### Crystals that contain indium: density, transverse speed of sound, maximum zone-centre phonon frequency without LO shift and estimated Vickers hardness

This covers 14 crystals that contain indium. The density, transverse speed of sound, maximum zone-centre phonon frequency without LO shift and estimated Vickers hardness in the table were all obtained from SevenNet-l3i5 calculations in SevenNet.

```
crystal,density (g/cm³),transverse speed of sound (km/s),"max. phonon at Γ, no LO shift (cm⁻¹)",estimated Vickers hardness (GPa)
AlGa3In2N6 (P3m1),5.9,3.490,723,10.79
Al2Ga3InN6 (Pm),5.3,3.993,719,12.79
InN (zinc blende),6.6,2.645,430,6.98
Al4InP5 (R3m),2.9,3.647,419,5.78
Al3Ga2In2P7 (I-4m2),3.5,3.279,412,5.74
InBSb2 (R3m),5.8,1.582,349,2.17
Al2In2Sb3P (Pmm2),4.6,2.073,336,3.01
Al3InSb2As2 (Pmm2),4.3,2.174,329,3.06
In5As4P (R3m),5.2,2.121,311,3.52
Al2In2Sb3As (Pmm2),4.8,1.898,290,2.60
AlIn4Sb5 (Cm),5.2,1.593,259,1.98
AlIn4Sb5 (R3m),5.2,1.591,255,1.97
Ga3In2As5 (C2),5.2,2.272,220,4.04
GaInAs2 (P-4m2),5.2,2.227,218,3.89
```

Al2Ga3InN6 has the highest transverse speed of sound in the table (3.993 km/s), and InBSb2 has the lowest transverse speed of sound (1.582 km/s). Crystals with a higher transverse speed of sound mostly have a higher estimated Vickers hardness as well, though not in every case. It doesn't hold for Al4InP5 and AlGa3In2N6. With 3.647 km/s against 3.490 km/s, Al4InP5 has the higher transverse speed of sound of the two, yet its estimated Vickers hardness (5.78 GPa) is lower than that of AlGa3In2N6 (10.79 GPa). Split the table by whether the crystals contain nitrogen: the 3 that do average 3.376 km/s in transverse speed of sound, the others 2.223 km/s.